The density of states near the Fermi level and Fermi velocity of 6 crystals that contain silicon were computed with r2SCAN+D3(BJ) in GPAW. The table collects the results. All structures were first relaxed with PBE+D3(BJ). The mean atomic mass follows directly from the formula and was not calculated.

\begin{tabular}{lrrr}
\hline
crystal & DOS within 0.2 eV of the Fermi level (states/eV per atom) & mean atomic mass (u) & mean Fermi velocity (×10⁵ m/s) \\
\hline
MgSiN2 (P-6m2) & 0.463 & 20.10 & 1.979 \\
ZnSiN2 (P-6m2) & 0.256 & 30.37 & 5.124 \\
ZnSiCS (R3m) & 0.168 & 34.38 & 3.173 \\
CdSiN2 (P-6m2) & 0.451 & 42.13 & 3.955 \\
BeSiTeC (R3m) & 0.168 & 44.18 & 5.952 \\
SiTe2 (CdI2 type) & 0.404 & 94.43 & 5.451 \\
\hline
\end{tabular}

At 5.952 ×10⁵ m/s, the Fermi velocity of BeSiTeC is the highest in the set. The Fermi velocity of MgSiN2 is the lowest, at 1.979 ×10⁵ m/s. Where the Fermi velocity is higher, the mean atomic mass is usually higher too. The tendency does not hold for ZnSiN2 and ZnSiCS. Although the Fermi velocity of ZnSiN2 is higher (5.124 ×10⁵ m/s against 3.173 ×10⁵ m/s), its mean atomic mass is lower (30.37 u against 34.38 u).